**Calculated Young's modulus, bulk modulus and maximum zone-centre phonon frequency without LO shift for crystals that contain thallium**

For each of 20 crystals that contain thallium, the Young's modulus, bulk modulus and maximum zone-centre phonon frequency without LO shift were calculated with PET-OMAD-S in UPET and entered in the table below.

| crystal | structure | Young's modulus (GPa) | bulk modulus (GPa) | max. phonon at Γ, no LO shift (cm⁻¹) |
|---|---|---|---|---|
| Tl2Pt10AsP | Pmmm | 147.7 | 205.5 | 319.0 |
| HfTlIrRu | F-43m | 226.3 | 203.1 | 178.0 |
| InTlPt | half-Heusler | 53.4 | 87.9 | 125.9 |
| Ca3TlN | Pm-3m | 75.5 | 51.9 | 265.1 |
| LuYTl6 | P4/mmm | 42.6 | 50.8 | 118.3 |
| Tl2PbSe3 | C2/m | 28.8 | 45.9 | 121.8 |
| AlTl5Bi6 | I4/mmm | 29.3 | 44.7 | 112.7 |
| Y3ZnTlP4 | P-43m | 24.2 | 42.7 | 299.4 |
| Sr2Zn4InTl | R-3m | 42.2 | 40.9 | 162.1 |
| TlBiSe2 | R-3m | 49.1 | 39.4 | 143.9 |
| Tl2SnPbTe4 | C2/m | 28.8 | 37.3 | 115.5 |
| Sr2InTlCd4 | R-3m | 25.1 | 36.2 | 137.2 |
| Li2MgTl | Heusler | 46.5 | 31.1 | 316.7 |
| ZnTl2GeSe4 | I-42m | 37.3 | 31.1 | 270.6 |
| InTlS2 | I4/mcm | 36.0 | 30.9 | 328.6 |
| Tl3SbSe3 | R3m | 23.3 | 23.2 | 189.9 |
| TlCl | rock salt | 16.8 | 22.6 | 79.1 |
| Tl3I2Br | P4/mmm | 23.4 | 22.2 | 92.8 |
| TlPbI3 | cubic perovskite | 13.5 | 19.6 | 91.8 |
| Tl2IBr | P4/mmm | 17.4 | 19.1 | 64.7 |

The bulk modulus ranges from 19.1 GPa for Tl2IBr to 205.5 GPa for Tl2Pt10AsP. On the whole, the bulk modulus is higher where the Young's modulus is higher. The tendency fails for Li2MgTl relative to Tl2PbSe3: the Young's modulus is higher for Li2MgTl (46.5 GPa, as against 28.8 GPa), whereas the bulk modulus is lower (31.1 GPa, as against 45.9 GPa).